### Density of states near the Fermi level, change in volume per atom and distance to the site's neighbours for a set of point defects in crystals that contain tantalum

The table covers 8 point defects in crystals that contain tantalum. Each row gives density of states near the Fermi level, change in volume per atom and distance to the site's neighbours as calculated with r2SCAN, using the unnamed code.

| crystal | crystal structure | defect | DOS within 0.4 eV of the Fermi level (states/eV per atom) | change in volume (%) | mean distance to neighbours (Å) |
|---|---|---|---|---|---|
| Ta2Nb4C3 | Cm | Mo-doped, cell of 27 atoms | 0.34 | -0.71 | 2.16 |
| TaC | rock salt | Re-doped, cell of 32 atoms | 0.31 | -0.62 | 2.23 |
| Ta2CN | Cmc2_1 | O-doped, cell of 32 atoms | 0.47 | 0.08 | 2.28 |
| TaSi4C5 | P3m1 | Sb-doped, cell of 40 atoms | 0.18 | 0.52 | 2.15 |
| Ta5Si3 | I4/mcm | Al-doped, cell of 32 atoms | 0.31 | 0.64 | 2.79 |
| TaB2 | P6/mmm | Hf-doped, cell of 24 atoms | 0.29 | 0.89 | 2.45 |
| Ta2NbW5 | P2/m | 25% Hf | 0.64 | 0.95 | 2.82 |
| Ta2GaC | P6_3/mmc | Sn-doped, cell of 32 atoms | 0.35 | 1.27 | 2.99 |

Sn-doped Ta2GaC has the largest distance to the site's neighbours in the table, 2.99 Å, and Sb-doped TaSi4C5 the smallest, 2.15 Å. As a rule, though not a strict one, a crystal with a larger distance to the site's neighbours also has a larger change in volume per atom. Re-doped TaC and Sb-doped TaSi4C5 go against this: Re-doped TaC has the larger distance to the site's neighbours (2.23 Å against 2.15 Å), yet its change in volume per atom is smaller, -0.62 % against 0.52 %.